**Change in volume per atom and distance to the site's neighbours of point defects in crystals that contain boron**

The following 19 point defects in crystals that contain boron are listed with their change in volume per atom and distance to the site's neighbours, as calculated with PET-OMat-S in the program UPET 0.3.1.

```json
[
  {"crystal": "KB6", "crystal structure": "Pm-3m", "defect": "S-doped, cell of 28 atoms", "change in volume (%)": 3.351, "mean distance to neighbours (Å)": 1.954},
  {"crystal": "Co2B", "crystal structure": "I4/mcm", "defect": "P-doped, cell of 24 atoms", "change in volume (%)": 2.989, "mean distance to neighbours (Å)": 2.213},
  {"crystal": "HfTiBN", "crystal structure": "R3m", "defect": "14.3% C", "change in volume (%)": 0.406, "mean distance to neighbours (Å)": 2.247},
  {"crystal": "GaBSb2", "crystal structure": "R3m", "defect": "Sn-doped, cell of 28 atoms", "change in volume (%)": -0.575, "mean distance to neighbours (Å)": 2.466},
  {"crystal": "BC2N", "crystal structure": "Pmm2", "defect": "S-doped, cell of 32 atoms", "change in volume (%)": 5.110, "mean distance to neighbours (Å)": 1.849},
  {"crystal": "BN", "crystal structure": "wurtzite", "defect": "Si-doped, cell of 48 atoms", "change in volume (%)": 2.294, "mean distance to neighbours (Å)": 1.701},
  {"crystal": "FeNiB", "crystal structure": "Amm2", "defect": "Pt-doped, cell of 24 atoms", "change in volume (%)": 3.057, "mean distance to neighbours (Å)": 2.547},
  {"crystal": "AlBSbN", "crystal structure": "R3m", "defect": "14.3% Zn", "change in volume (%)": 0.472, "mean distance to neighbours (Å)": 2.228},
  {"crystal": "WB", "crystal structure": "I4_1/amd", "defect": "6.25% P", "change in volume (%)": 2.065, "mean distance to neighbours (Å)": 2.103},
  {"crystal": "B", "crystal structure": "R-3m", "defect": "8.33% Be", "change in volume (%)": 3.337, "mean distance to neighbours (Å)": 1.903},
  {"crystal": "BP", "crystal structure": "R-3m", "defect": "12.5% Ge", "change in volume (%)": 2.612, "mean distance to neighbours (Å)": 2.094},
  {"crystal": "GaBO3", "crystal structure": "R-3c", "defect": "Mg-doped, cell of 40 atoms", "change in volume (%)": 1.416, "mean distance to neighbours (Å)": 2.113},
  {"crystal": "AlB4N5", "crystal structure": "R3m", "defect": "6.25% Si", "change in volume (%)": 2.282, "mean distance to neighbours (Å)": 1.725},
  {"crystal": "AlFe2B2", "crystal structure": "Cmmm", "defect": "10% C", "change in volume (%)": -0.293, "mean distance to neighbours (Å)": 1.676},
  {"crystal": "LaB6", "crystal structure": "Pm-3m", "defect": "Ba-doped, cell of 56 atoms", "change in volume (%)": 1.015, "mean distance to neighbours (Å)": 3.079},
  {"crystal": "LaNiBN", "crystal structure": "P4/nmm", "defect": "Al-doped, cell of 32 atoms", "change in volume (%)": 1.292, "mean distance to neighbours (Å)": 2.259},
  {"crystal": "B3PN2", "crystal structure": "Cm", "defect": "O-doped, cell of 36 atoms", "change in volume (%)": 1.460, "mean distance to neighbours (Å)": 1.794},
  {"crystal": "WB2", "crystal structure": "P6_3/mmc", "defect": "V-doped, cell of 48 atoms", "change in volume (%)": -0.585, "mean distance to neighbours (Å)": 2.312},
  {"crystal": "LuRuB4", "crystal structure": "Pbam", "defect": "6.25% C", "change in volume (%)": -0.709, "mean distance to neighbours (Å)": 1.731}
]
```

Knowing the change in volume per atom of a crystal in this table says little about its distance to the site's neighbours. The change in volume per atom ranges from -0.709 % for LuRuB4 with 6.25% C to 5.110 % for S-doped BC2N.